Worked example: transverse speed of sound, Poisson's ratio and elastic constant C33 of crystals of three elements

Here we look at 20 crystals of three elements. Their transverse speed of sound, Poisson's ratio and elastic constant C33, given in the table, come from calculations with PET-OMAD-S carried out in UPET 0.3.1.

| crystal | transverse speed of sound (km/s) | Poisson's ratio | C33 (GPa) |
|---|---|---|---|
| CaMgTe2 (P3m1) | 1.2 | 0.415 | 42.57 |
| CdHg2Te3 (I-4m2) | 1.2 | 0.380 | 45.01 |
| Hf3Ge3N8 (P-6) | 2.3 | 0.378 | 284.38 |
| MgHgSe2 (R3m) | 1.5 | 0.377 | 68.38 |
| ZnHgSe2 (P-4m2) | 1.7 | 0.335 | 73.61 |
| MgHg2N2 (P-3m1) | 2.0 | 0.333 | 183.95 |
| Hf3Cu4As2 (P-62m) | 2.2 | 0.326 | 191.36 |
| Mg2Pt3O8 (P6_3mc) | 2.6 | 0.311 | 134.07 |
| TaNb5C6 (P-6m2) | 3.6 | 0.310 | 606.07 |
| LaIrSi3 (I4mm) | 2.6 | 0.308 | 216.88 |
| TiRu6W (P4/mmm) | 3.2 | 0.305 | 381.27 |
| Zr2Hf2N3 (R3m) | 3.0 | 0.289 | 351.74 |
| RbLaSe2 (R-3m) | 1.9 | 0.283 | 60.31 |
| Al7As5P2 (R3m) | 3.4 | 0.276 | 138.28 |
| AlRh2W (P4/mmm) | 3.2 | 0.270 | 338.56 |
| TiTa5C6 (P-3m1) | 3.5 | 0.269 | 447.47 |
| KGeSb (P6_3mc) | 1.9 | 0.258 | 44.16 |
| HfNbC2 (I4_1/amd) | 3.8 | 0.244 | 557.56 |
| La2Pd3Pt3 (P-4m2) | 2.6 | 0.232 | 208.86 |
| NaSbN2 (R-3m) | 3.6 | 0.220 | 155.88 |

If we order the crystals by transverse speed of sound, the Poisson's ratio mostly decreases along the list, so a higher transverse speed of sound tends to come with a lower Poisson's ratio. One exception is TaNb5C6 compared with KGeSb. Its transverse speed of sound of 3.6 km/s exceeds the 1.9 km/s of KGeSb, while its Poisson's ratio of 0.310 is higher than the 0.258 of KGeSb. The Poisson's ratio is highest for CaMgTe2, at 0.415, and lowest for NaSbN2, at 0.220.